## Reading a table of films with (0001) faces: density of states near the Fermi level and surface energy

We begin with a table of 9 films with (0001) faces, giving the density of states near the Fermi level and surface energy of each as calculated with PBE in the program Quantum ESPRESSO 7.5.

```
crystal       crystal structure    film  DOS within 0.2 eV of the Fermi level (states/eV per atom)  surface energy (J/m²)
Li2AgP(0001)           P6_3/mmc  15.3 Å                                                        0.1                  0.448
Al3In(0001)            P6_3/mmc  12.8 Å                                                        0.5                  0.493
Li(0001)                    hcp  12.7 Å                                                        0.5                  0.513
Ag(0001)                    hcp  12.0 Å                                                        0.3                  0.746
Pd(0001)               P6_3/mmc  15.8 Å                                                        2.4                  1.331
V2O3(0001)                 R-3c   9.6 Å                                                        0.5                  1.414
Mn3Sn(0001)            P6_3/mmc   8.6 Å                                                        1.1                  1.475
Hf(0001)                    hcp  12.6 Å                                                        1.2                  1.718
Zr(0001)                 P6/mmm   5.2 Å                                                        1.6                  2.076
```

The density of states near the Fermi level and the surface energy broadly rise together: the crystals with a higher density of states near the Fermi level are, for the most part, those with a higher surface energy. Compare Al3In(0001) with Ag(0001). The density of states near the Fermi level of Al3In(0001) is higher (0.5 states/eV per atom against 0.3 states/eV per atom), while its surface energy is lower (0.493 J/m² against 0.746 J/m²).